**Table: elastic constant C12, Young's modulus and elastic constant C13 of crystals of space group P-62m**

This table holds the calculated elastic constant C12, Young's modulus and elastic constant C13 of 14 crystals of space group P-62m. The calculations were done in SevenNet at the SevenNet-0 level.

| crystal | C12 (GPa) | Young's modulus (GPa) | C13 (GPa) |
|---|---|---|---|
| ThK2F6 | 32.0 | 45.7 | 21 |
| BaLiBi | 23.2 | 13.7 | 22 |
| Mg2SnF6 | 50.7 | 59.2 | 35 |
| CaAgAs | 38.2 | 56.0 | 41 |
| LiCuSi | 90.2 | 67.3 | 59 |
| Zr6TiTe2 | 83.6 | 70.6 | 64 |
| YCdPd | 79.4 | 35.5 | 71 |
| HfFePb | 89.7 | 73.3 | 73 |
| Zr10Al3As3 | 105.4 | 72.9 | 76 |
| V10Si3Sn3 | 161.0 | 130.5 | 85 |
| LiHf5 | 78.0 | 42.7 | 88 |
| Zr6Ga2Pt | 103.2 | 23.3 | 89 |
| ZnNiAg | 106.0 | 50.6 | 107 |
| TaNb5C6 | 278.9 | 236.4 | 224 |

In most cases, the crystal with the higher elastic constant C12 also has the higher elastic constant C13. This does not hold for LiCuSi and LiHf5. The elastic constant C12 of LiCuSi is higher (90.2 GPa against 78.0 GPa), but its elastic constant C13 of 59 GPa is lower than the 88 GPa of LiHf5. The elastic constant C12 is highest for TaNb5C6 (278.9 GPa) and lowest for BaLiBi (23.2 GPa).